## Sheets that contain selenium: layer spacing, energy above the bulk and mean nearest-neighbour distance

All 8 sheets that contain selenium in the table were run through SevenNet 0.13.0 with SevenNet-0+D3(BJ) to obtain their layer spacing, energy above the bulk and mean nearest-neighbour distance.

| crystal | form | layer spacing (Å) | energy above the bulk (J/m²) | mean nearest-neighbour distance (Å) |
|---|---|---|---|---|
| Bi2Te2Se | 2 layers | 10.003 | 0.39 | 3.051 |
| ScBi2SbTe4Se2 | 2 layers | 9.918 | 0.43 | 2.890 |
| GaInSe2 | 2 layers | 8.301 | 0.30 | 2.568 |
| Ga2TeSe | 2 layers | 8.156 | 0.33 | 2.497 |
| GaInSeS | 3 layers | 8.078 | 0.30 | 2.504 |
| Ga4SeS3 | 3 layers | 7.902 | 0.30 | 2.360 |
| HfSe2 | 2 layers | 6.031 | 0.47 | 2.672 |
| SnSeS | 4 layers | 5.680 | 0.34 | 2.644 |

As a rule, though with exceptions, the mean nearest-neighbour distance is larger in crystals whose energy above the bulk is higher. An exception is Ga2TeSe against GaInSe2. Its energy above the bulk is higher (0.33 J/m² against 0.30 J/m²), yet its mean nearest-neighbour distance is smaller (2.497 Å against 2.568 Å). The 4 crystals that contain gallium have a mean energy above the bulk of 0.31 J/m², against 0.41 J/m² for the rest.